# A look at density and Fermi velocity in crystals that contain tantalum

Here 14 crystals that contain tantalum are set side by side by their density and Fermi velocity. Every value was computed with HSE06 using the unnamed plane-wave code.

| crystal | density (g/cm³) | mean Fermi velocity (×10⁵ m/s) |
|---|---|---|
| TaO (rock salt) | 14.897 | 9.743 |
| HfTaCN (R3m) | 14.085 | 8.822 |
| TaMo3 (Fm-3m) | 12.208 | 8.760 |
| ZrTaCN (R3m) | 10.754 | 8.706 |
| TiTaCN (R3m) | 10.313 | 7.874 |
| TaW (Cmmm) | 18.081 | 7.311 |
| TaMoCN (R3m) | 11.808 | 7.267 |
| Ta3W (Fm-3m) | 17.356 | 7.213 |
| TaNbW2 (Heusler) | 15.987 | 7.206 |
| TaCu2 (P6/mmm) | 12.428 | 6.710 |
| TaVC2 (R-3m) | 10.730 | 6.458 |
| TiTaW2 (Heusler) | 15.181 | 6.202 |
| TaAlNi2 (Heusler) | 10.343 | 5.204 |
| TaPd (CsCl type) | 14.427 | 4.353 |

The Fermi velocity spans a range from 4.353 ×10⁵ m/s for TaPd up to 9.743 ×10⁵ m/s for TaO. No consistent relation between the Fermi velocity and the density emerges from these values. TaMoCN and Ta3W are almost identical in Fermi velocity, at 7.267 ×10⁵ m/s and 7.213 ×10⁵ m/s, yet their density differs clearly: 11.808 g/cm³ against 17.356 g/cm³.